Crystals that contain oxygen compared by effective electron mass and density

rSCAN calculations in VASP gave the effective electron mass and density listed here for 8 crystals that contain oxygen. These calculations do not show whether all of these crystals can be made. Some exist only on paper.

| crystal | electron mass (mₑ) | density (g/cm³) |
|---|---|---|
| BaCaHf2O6 (Amm2) | 0.69 | 7.49 |
| Al3InO4 (Amm2) | 0.94 | 3.87 |
| BaSrZr2O6 (R3m) | 0.53 | 5.75 |
| CdGeO3 (R-3c) | 0.21 | 7.46 |
| ZrSnPb2O6 (P4mm) | 0.35 | 8.52 |
| MgZnTe2O8 (P2) | 0.32 | 5.95 |
| BaZrAl2O6 (P4/mmm) | 0.65 | 6.03 |
| GeO2 (R32) | 0.47 | 3.07 |

No clear link between effective electron mass and density appears in these values. At the extremes of effective electron mass stand Al3InO4 with 0.94 mₑ and CdGeO3 with 0.21 mₑ.